### Minimum direct gap and electron affinity for single layers

For 10 single layers I ran PBE+rVV10L calculations in VASP. The table shows the resulting minimum direct gap and electron affinity. The structures were relaxed beforehand with PBE+D3(BJ), not with the method used for these values.

```
crystal  minimum direct gap (eV)  electron affinity (eV)
SbBrO                       2.73                     5.0
GaS                         2.66                     3.8
ZrCl2                       1.64                     3.0
HfSeS                       1.60                     5.0
PtSe2                       1.54                     4.4
Bi2Se3                      1.29                     5.0
SnSe2                       1.11                     5.2
As2Se3                      0.91                     4.4
Sb2Se3                      0.83                     4.4
AsP                         0.73                     4.0
```

The minimum direct gap tells you little about the electron affinity in this table. I don't see a consistent pattern. SnSe2 has the largest electron affinity in the table at 5.2 eV, and ZrCl2 has the smallest electron affinity at 3.0 eV.